Listed below are the maximum atomic spin moment and surface energy of 7 films with (110) faces, as calculated with PBE using Quantum ESPRESSO.

| crystal | crystal structure | film | max. spin moment of an atom (μB) | surface energy (J/m²) |
|---|---|---|---|---|
| Fe3Si(110) | Fm-3m | 7.9 Å | 2.66 | 2.2 |
| FeCo2Pd(110) | P4mm | 3.7 Å | 2.95 | 2.0 |
| Co2Pd(110) | I4/mmm | 3.7 Å | 2.01 | 1.9 |
| Ni2AuIr(110) | Pmmm | 8.7 Å | 0.62 | 1.6 |
| MnCoPd2(110) | Pmmm | 4.4 Å | 3.98 | 1.5 |
| MnNi2Sn(110) | Heusler | 6.4 Å | 3.75 | 1.2 |
| CoGe(110) | CsCl type | 4.1 Å | 0.67 | 0.8 |

When the crystals are compared by maximum atomic spin moment, no consistent trend in the surface energy is observed.